**Formation energy, band gap and volume per atom across crystals of two elements**

For 10 crystals of two elements I calculated the formation energy, band gap and volume per atom with r2SCAN+D3(BJ), using VASP, and collected the results in the table below.

```
crystal  structure  formation energy (eV/atom)  band gap (eV)  volume per atom (Å³)
BiI      CsCl type                        0.14           0.00                  32.2
Ge7Sn         Amm2                        0.04           0.00                  24.1
BiS2          Pa-3                       -0.09           0.00                  25.1
LiC12       P6/mmm                       -0.10           0.00                   8.5
CuO2          Cmcm                       -0.11           0.00                   9.1
BeCl2     fluorite                       -0.52           2.52                  17.6
ZnSe     NiAs type                       -0.52           0.00                  18.6
HgCl2     fluorite                       -0.57           0.35                  23.8
LaTe2     P6_3/mmc                       -1.25           0.00                  37.7
PbO           Pbcm                       -1.29           2.46                  19.4
```

Band gap and volume per atom don't seem to be connected in any obvious way here.